## A table of crystals that contain manganese with their Poisson's ratio and elastic constant C13

For 12 crystals that contain manganese, the Poisson's ratio and elastic constant C13 were calculated with SevenNet-l3i5, using SevenNet, and are collected in the table that follows. The column of mean atomic masses is derived from the formulas and not from the calculations.

| crystal | mean atomic mass (u) | Poisson's ratio | C13 (GPa) |
|---|---|---|---|
| V2MnRu (P4/mmm) | 64.5 | 0.39 | 254.62 |
| MnPt (P4/mmm) | 125.0 | 0.38 | 198.49 |
| VMn2 (P6_3/mmc) | 53.6 | 0.35 | 170.34 |
| MnB2 (P6/mmm) | 25.5 | 0.37 | 166.79 |
| MnCoNi3Pd3 (P-4m2) | 76.2 | 0.34 | 154.03 |
| HfMnO3 (R3c) | 56.3 | 0.32 | 121.25 |
| MnPd9Pt2 (P-3m1) | 116.9 | 0.35 | 109.99 |
| V2Mn (CdI2 type) | 52.3 | 0.34 | 95.28 |
| Mn4SeS3 (P3m1) | 49.4 | 0.40 | 54.45 |
| BaMnCu2 (P4/mmm) | 79.8 | 0.24 | 31.82 |
| MnAlPb (P4/nmm) | 96.4 | 0.17 | 12.06 |
| Ba2MnHgO4 (P4/mmm) | 74.3 | 0.22 | 9.71 |

A general tendency may be observed here: the higher the Poisson's ratio, the higher, as a rule, the elastic constant C13. The tendency does not hold in every case. Compare Mn4SeS3 and VMn2: the former has the higher Poisson's ratio (0.40 against 0.35), but its elastic constant C13 is lower (54.45 GPa against 170.34 GPa). Among these crystals, V2MnRu has the highest elastic constant C13 and Ba2MnHgO4 the lowest. If we separate the 3 crystals that contain vanadium from the rest, we find a mean elastic constant C13 of 173.41 GPa for them and of 95.40 GPa for the others.